# Minimum direct gap, surface energy, electron affinity and ionisation energy of films that contain copper

The minimum direct gap, surface energy, electron affinity and ionisation energy shown for these 9 films that contain copper are calculated values, obtained with PBEsol in the unnamed plane-wave code.

```
crystal,crystal structure,film,minimum direct gap (eV),surface energy (J/m²),electron affinity (eV),ionisation energy (eV)
GaCuO2(100),Pna2_1,13.3 Å,0.330,0.797,4.820,5.0
ScInCu2O4(11-20),P-3m1,4.9 Å,0.587,1.075,3.857,4.4
Al2CuAgTe4(100),I-42m,9.1 Å,0.649,0.815,4.404,5.0
TiCdCu2S4(100),I-42m,13.6 Å,0.755,0.774,5.679,6.2
SrCuAs(11-20),P6_3/mmc,4.2 Å,0.907,0.938,2.685,3.6
InCuSe2(110),I-42d,6.1 Å,0.946,0.392,4.538,5.1
CuAgI2(11-20),P3m1,6.5 Å,1.964,0.064,3.427,5.4
LiCuBrCl(11-20),P3m1,9.7 Å,2.109,0.095,3.085,5.2
CuScO2(11-20),R-3m,6.4 Å,2.378,1.051,2.053,4.4
```

As a rule, though not without exceptions, the ionisation energy is lower where the surface energy is higher. One pair that goes against it is TiCdCu2S4(100) and LiCuBrCl(11-20). Although TiCdCu2S4(100) has the higher surface energy, 0.774 J/m² compared with 0.095 J/m², its ionisation energy of 6.2 eV is higher than the 5.2 eV of LiCuBrCl(11-20). Across the table, surface energies run from 0.064 J/m² for CuAgI2(11-20) to 1.075 J/m² for ScInCu2O4(11-20).